Using the unnamed code and PBEsol, the formation energy and c-axis Drude plasma energy were calculated for 10 crystals of space group P4/nmm, as listed in the table below.

```
crystal,formation energy (eV/atom),c-axis Drude plasma energy (eV)
BaMgGa,-0.329,1.1
LaGaRu,-0.513,2.6
HfTaN,-0.859,2.7
NiPtGe,-0.419,3.1
ZrIn,-0.149,3.9
WSiAs,-0.146,4.0
ZrCu,-0.135,4.5
ZrTiN,-1.309,4.7
TaSiGe,-0.385,4.7
NbSiC,-0.158,10.2
```

The highest c-axis Drude plasma energy belongs to NbSiC, and the lowest to BaMgGa. The formation energy does not follow the c-axis Drude plasma energy in any clear way here.